### Formation energy, volume per atom and density of crystals that contain vanadium

This table holds calculated formation energy, volume per atom and density for 9 crystals that contain vanadium. The method was PBE, run in VASP 6.6.1. One column is different: the mean atomic mass is taken from the formula, not from the calculations.

| crystal | formation energy (eV/atom) | volume per atom (Å³) | density (g/cm³) | mean atomic mass (u) |
|---|---|---|---|---|
| VWN (R3m) | -0.465 | 11.455 | 12.022 | 82.9 |
| TiVW2N2 (Imm2) | -0.628 | 11.674 | 11.723 | 82.4 |
| Nb3V3As2 (R32) | -0.360 | 15.196 | 7.941 | 72.7 |
| Zr3Ti3V2C4N4 (P2/m) | -1.173 | 10.683 | 6.055 | 39.0 |
| VBiSe4 (Cm) | -0.313 | 26.357 | 6.046 | 96.0 |
| TaV3O8 (Pmmm) | -2.458 | 10.659 | 5.995 | 38.5 |
| VInC2 (R3m) | 0.614 | 14.101 | 5.587 | 47.4 |
| ScVH2 (Pmmm) | -0.210 | 10.418 | 3.902 | 24.5 |
| VCrS4 (I-4) | -0.498 | 25.341 | 2.525 | 38.5 |

Crystals with a higher mean atomic mass tend to have a higher density as well. The rule is not strict. VBiSe4 and TiVW2N2 break the pattern. With 96.0 u against 82.4 u, VBiSe4 has the higher mean atomic mass. Its density of 6.046 g/cm³ is lower than the 11.723 g/cm³ of TiVW2N2. Density is mean atomic mass divided by volume per atom. For VBiSe4 the volume per atom is 26.357 Å³, and for TiVW2N2 it is 11.674 Å³. So VBiSe4 is less dense, even with its heavier atoms.